For 8 crystals of two elements, the density and volume per atom were calculated with PBE. The calculations were performed with VASP, and the results are collected in the table. Unlike the other columns, the mean atomic mass is not obtained from the calculations but from the formula of each crystal. With PBE, volumes tend to be slightly overestimated, and densities correspondingly slightly underestimated.

```
crystal             density (g/cm³)  mean atomic mass (u)  volume per atom (Å³)
Ba4Ru (P-43m)                 3.975                   130                 54.34
KTi (P4/nmm)                  1.968                    43                 36.68
GaSb4 (I4/mmm)                6.598                   111                 28.03
AgAs (P6_3/mmc)               6.332                    91                 23.97
CaBe (NiAs type)              1.796                    25                 22.70
Mg3Se4 (C2/m)                 4.143                    56                 22.26
FeSi (zinc blende)            4.021                    42                 17.33
Zn2O5 (P-3m1)                 4.251                    30                 11.76
```

In general, a higher mean atomic mass is accompanied by a larger volume per atom. This trend is not followed by AgAs and KTi. For AgAs, the mean atomic mass is 91 u and the volume per atom is 23.97 Å³, while for KTi they are 43 u and 36.68 Å³. Thus the mean atomic mass of AgAs is higher, but its volume per atom is smaller.

Another deviation is observed for FeSi and CaBe. The higher mean atomic mass is obtained for FeSi (42 u, against 25 u for CaBe), but the volume per atom of FeSi, 17.33 Å³, is smaller than the value of 22.70 Å³ obtained for CaBe. Of the crystals listed, Ba4Ru has the largest volume per atom (54.34 Å³) and Zn2O5 the smallest volume per atom (11.76 Å³).